For 11 films with (11-20) faces, electron affinity, band gap and ionisation energy as calculated with LAK using VASP. Before these calculations, all structures were relaxed with PBE.

| crystal | crystal structure | film | electron affinity (eV) | band gap (eV) | ionisation energy (eV) |
|---|---|---|---|---|---|
| RbAsF6(11-20) | R-3 | 11.7 Å | 4.10 | 5.878 | 9.98 |
| Na3BrCl2(11-20) | P-6m2 | 8.0 Å | 2.11 | 4.887 | 6.99 |
| Al4InAs2P3(11-20) | R3m | 8.0 Å | 3.97 | 1.907 | 5.88 |
| AlGaInP3(11-20) | P3m1 | 8.0 Å | 3.90 | 1.958 | 5.86 |
| Al2AsP(11-20) | P3m1 | 5.9 Å | 4.32 | 1.533 | 5.85 |
| In2PN(11-20) | P3m1 | 3.9 Å | 3.71 | 1.869 | 5.58 |
| B2SbAs(11-20) | P3m1 | 3.6 Å | 4.17 | 1.218 | 5.39 |
| Al2SbAs(11-20) | R3m | 10.6 Å | 4.18 | 1.011 | 5.19 |
| Al2BiAs(11-20) | P3m1 | 8.6 Å | 3.48 | 1.315 | 4.80 |
| Si(11-20) | R-3 | 11.8 Å, H-capped | 3.71 | 1.080 | 4.79 |
| K4ZnP2(11-20) | R-3m | 8.5 Å | 2.39 | 0.515 | 2.91 |

Crystals with a higher ionisation energy mostly have a larger band gap. An exception is Al4InAs2P3(11-20): its ionisation energy is higher than that of AlGaInP3(11-20) (5.88 eV against 5.86 eV), yet its band gap is smaller (1.907 eV against 1.958 eV).